### Elastic constant C13 and transverse speed of sound in a set of crystals of space group I-4m2 that contain arsenic

Here are 15 crystals of space group I-4m2 that contain arsenic. For each one the table gives the elastic constant C13 and transverse speed of sound. These are calculated values, from PBEsol runs in VASP.

| crystal | C13 (GPa) | transverse speed of sound (km/s) |
|---|---|---|
| GaIn2As3 | 45.9 | 2.34 |
| Al3As2P | 58.2 | 3.55 |
| Ga3As2P | 52.4 | 3.06 |
| Ga2CuAsS2 | 62.1 | 2.81 |
| Ga3Sb2As | 40.3 | 2.45 |
| In5Sb2As3 | 39.4 | 2.03 |
| Al2InAs2N | 65.7 | 2.70 |
| Sc2AgAsSe2 | 52.3 | 1.21 |
| Al2BSbAs2 | 55.1 | 3.03 |
| AlIn2SbAs2 | 42.7 | 2.25 |
| Ga3In2As4P | 49.0 | 2.63 |
| AlIn2Sb2As | 38.5 | 2.19 |
| In5As2P3 | 49.0 | 2.41 |
| In5As4P | 45.7 | 2.25 |
| In3As2P | 46.6 | 2.29 |

Al3As2P has the highest transverse speed of sound in the table, at 3.55 km/s. Sc2AgAsSe2 has the lowest transverse speed of sound, at 1.21 km/s. Here elastic constant C13 and transverse speed of sound mostly rise together. A higher elastic constant C13 usually comes with a higher transverse speed of sound. Sc2AgAsSe2 is an exception. Its elastic constant C13 is higher than that of Ga3Sb2As (52.3 GPa against 40.3 GPa). Yet its transverse speed of sound is lower: 1.21 km/s against 2.45 km/s. The series Al3As2P 3.55 km/s, Ga3As2P 3.06 km/s, In3As2P 2.29 km/s changes one element at a time, down a single group. The transverse speed of sound drops steadily along it.